# Calculated volumes per atom of crystals that contain nickel

The 8 crystals that contain nickel below are listed with their volumes per atom, computed by PBE in VASP. Mean atomic mass: computed from the formula, independent of the calculations.

```
crystal              mean atomic mass (u)  volume per atom (Å³)
NiPt (CsCl type)                   126.89                 13.30
Pr6Ni3Sn14 (Pmm2)                  116.67                 25.40
TbNi4As2 (P4_2/mnm)                 77.65                 14.18
RbNiBr3 (P6_3/mmc)                  76.77                 30.65
Ni2Pd2SiGe3 (Pm)                    72.03                 14.82
NiAs2 (Pnnm)                        69.51                 16.71
BaNiCu9P4 (C2/m)                    59.46                 14.37
Li17Ni3Sn6 (P31m)                   38.70                 16.91
```

The volume per atom ranges from 13.30 Å³ for NiPt to 30.65 Å³ for RbNiBr3. The volume per atom does not follow the mean atomic mass in any consistent way here.